## Elastic constant C11 and elastic constant C33 of selected crystals that contain aluminium

The table lists the elastic constant C11 and elastic constant C33 of 11 crystals that contain aluminium, calculated at the rVV10 level with the unnamed plane-wave code. The mean atomic mass is not a computed quantity but follows directly from the chemical formula.

<table>
<tr><th>crystal</th><th>mean atomic mass (u)</th><th>C11 (GPa)</th><th>C33 (GPa)</th></tr>
<tr><td>Al2TeSe (R3m)</td><td>65.1</td><td>77.15</td><td>35.1</td></tr>
<tr><td>Al2Cd2Se5 (P-3m1)</td><td>74.8</td><td>78.94</td><td>57.4</td></tr>
<tr><td>AlGeTe3 (P-31m)</td><td>96.5</td><td>82.76</td><td>32.5</td></tr>
<tr><td>Zn2Al2Se5 (P-3m1)</td><td>64.4</td><td>92.35</td><td>61.1</td></tr>
<tr><td>ZnAl2SiAs4 (I-42m)</td><td>55.9</td><td>101.93</td><td>100.7</td></tr>
<tr><td>BaAlSiH (P3m1)</td><td>48.4</td><td>123.34</td><td>67.0</td></tr>
<tr><td>AlInP2 (P-4m2)</td><td>50.9</td><td>128.89</td><td>101.6</td></tr>
<tr><td>SrAlSiH (P3m1)</td><td>35.9</td><td>139.20</td><td>64.9</td></tr>
<tr><td>GaAlP2 (P-4m2)</td><td>39.7</td><td>153.10</td><td>123.5</td></tr>
<tr><td>Al2PN (P-3m1)</td><td>24.7</td><td>179.29</td><td>344.8</td></tr>
<tr><td>AlBP2 (P-4m2)</td><td>24.9</td><td>215.09</td><td>226.2</td></tr>
</table>

In general, the mean atomic mass is lower where the elastic constant C11 is higher, although the relation is not strict. One departure from the trend concerns AlGeTe3 and Al2TeSe: the elastic constant C11 of AlGeTe3 is higher (82.76 GPa versus 77.15 GPa), yet its mean atomic mass (96.5 u) is higher than that of Al2TeSe (65.1 u). For the 4 entries that contain phosphorus, the mean elastic constant C11 amounts to 169.09 GPa, as against 99.38 GPa for the rest. The highest elastic constant C11 in the table, 215.09 GPa, belongs to AlBP2, and the lowest, 77.15 GPa, to Al2TeSe.